### Young's modulus, formation energy, Debye temperature and longitudinal speed of sound across crystals of space group Cm

The numbers below are calculated, not measured: Young's modulus, formation energy, Debye temperature and longitudinal speed of sound for 16 crystals of space group Cm, obtained with MACE-MPA-0 in MACE 0.3.16.

| crystal | Young's modulus (GPa) | formation energy (eV/atom) | elastic Debye temperature (K) | longitudinal speed of sound (km/s) |
|---|---|---|---|---|
| ZrTaNbN3 | 406 | −1.290 | 588 | 7.2 |
| HfCrCN | 311 | −0.759 | 520 | 6.1 |
| TaV2N3 | 306 | −0.965 | 550 | 6.9 |
| YSc3In2N6 | 269 | −1.154 | 609 | 7.2 |
| TaNb3As4 | 266 | −0.609 | 436 | 6.0 |
| YScAlInN4 | 200 | −1.049 | 537 | 6.8 |
| Al5Ni2Pt2Ir | 171 | −0.773 | 357 | 5.1 |
| ScAlGaIn3N6 | 147 | −0.544 | 438 | 6.0 |
| HfSiN2O | 146 | −1.877 | 432 | 5.5 |
| Al4Ni3 | 133 | −0.448 | 445 | 5.9 |
| ZrSi3Ge2C2 | 102 | 0.029 | 385 | 5.6 |
| Ga3InP4 | 99 | −0.353 | 359 | 5.6 |
| CrFeCo2N4 | 99 | −0.113 | 390 | 4.7 |
| Al3AsPN | 96 | −0.613 | 434 | 6.7 |
| GaIn5As6 | 57 | −0.255 | 220 | 3.9 |
| CdCoSe2 | 26 | −0.211 | 151 | 2.9 |

The formation energy ranges from −1.877 eV/atom for HfSiN2O up to 0.029 eV/atom for ZrSi3Ge2C2. As a rough rule, crystals with a higher Young's modulus here tend to have a lower formation energy, though not in every case.

Compare HfCrCN with HfSiN2O. Although HfCrCN has the higher Young's modulus, 311 GPa against 146 GPa, its formation energy of −0.759 eV/atom is higher than that of HfSiN2O, −1.877 eV/atom. Although ScAlGaIn3N6 and HfSiN2O nearly match in Young's modulus (147 GPa, 146 GPa), their formation energy values of −0.544 eV/atom and −1.877 eV/atom are clearly apart. Averaged over the 9 crystals that contain nitrogen, the formation energy comes to −0.929 eV/atom, compared with −0.374 eV/atom for the remaining ones.